## Overview of static permittivity and volume per atom in crystals of space group Cm

Below are the static permittivity and volume per atom of 9 crystals of space group Cm. All values were calculated with PBE using VASP.

```
crystal,static relative permittivity,volume per atom (Å³)
Ti2Si2SN4O,15.37,13.46
TiSiSN2,15.77,14.67
Y2SiGeO7,10.37,13.89
ScAlN2,12.94,12.33
ZrHfPb2O6,50.79,14.83
La4S5O,20.21,25.76
MgBeO2,10.18,9.45
GaAlN2,9.70,11.19
Al3InP4,11.21,22.12
```

As a rule, a larger volume per atom goes with a higher static permittivity in this table, though not in every case. Not every pair follows this. For Y2SiGeO7, the volume per atom is larger than for ScAlN2 (13.89 Å³ against 12.33 Å³), but the static permittivity is lower (10.37 against 12.94).

For TiSiSN2, volume per atom is 14.67 Å³ and static permittivity is 15.77. For ZrHfPb2O6, volume per atom is nearly the same at 14.83 Å³, while static permittivity is clearly different at 50.79. The highest static permittivity in the table belongs to ZrHfPb2O6 (50.79), the lowest to GaAlN2 (9.70). As is usual for PBE, the volumes here are likely slightly larger than measured and the densities slightly lower.